Calculated density of states near the Fermi level, change in volume per atom and distance to the site's neighbours for point defects in crystals that contain silver

We use VASP 6.6.1 to calculate, with PBEsol, the density of states near the Fermi level, change in volume per atom and distance to the site's neighbours of 14 point defects in crystals that contain silver. The table collects the results.

```
crystal     crystal structure                                           defect  DOS within 0.4 eV of the Fermi level (states/eV per atom)  change in volume (%)  mean distance to neighbours (Å)
SrAg2                    Imma                                         12.5% La                                                      0.457                 -0.57                            3.504
SrGaAg2                  R-3m                                         12.5% Ca                                                      0.470                 -1.11                            3.462
SrAg4BiSb                 R3m                       Mg-doped, cell of 28 atoms                                                      0.199                  0.54                            3.137
Zr3Ag                  P4/mmm  4.17% Sc, −1% biaxial strain in the (001) plane                                                      1.239                  0.13                            3.072
Cd3Ag3Sn2                Pmm2                                         12.5% Ga                                                      0.318                 -1.95                            3.003
Ag3Sb                    Pmm2                                         16.7% Zn                                                      0.316                 -0.14                            2.973
Al5Ag                    C2/m                       Cd-doped, cell of 36 atoms                                                      0.371                  0.91                            2.897
In2Cu3Ag3                Pmm2                                         12.5% Mg                                                      0.294                 -1.92                            2.887
AgPtRu2                  P3m1                                         16.7% Au                                                      0.699                  2.28                            2.812
Ag2Pt2WMo3                 Pm                                         12.5% Mg                                                      0.801                  0.08                            2.793
Cu2AgSn                  Pmm2                                           25% Zn                                                      0.283                 -3.47                            2.709
Cu3Ag                    C2/m                                         8.33% Pd                                                      0.293                  1.76                            2.648
Sc2TiAgN4               P-6m2                                            25% C                                                      0.367                  1.93                            2.188
AgO                  P4_2/mmc                                            25% N                                                      0.414                 -2.18                            2.067
```

- Knowing the density of states near the Fermi level of a crystal in this table tells us little about its change in volume per atom.
- The change in volume per atom is largest for AgPtRu2 with 16.7% Au and smallest for Cu2AgSn with 25% Zn: 2.28 % against -3.47 %.
- For In2Cu3Ag3 with 12.5% Mg and Cu3Ag with 8.33% Pd, the density of states near the Fermi level is almost equal at 0.294 states/eV per atom and 0.293 states/eV per atom, whereas the change in volume per atom comes to -1.92 % and 1.76 %.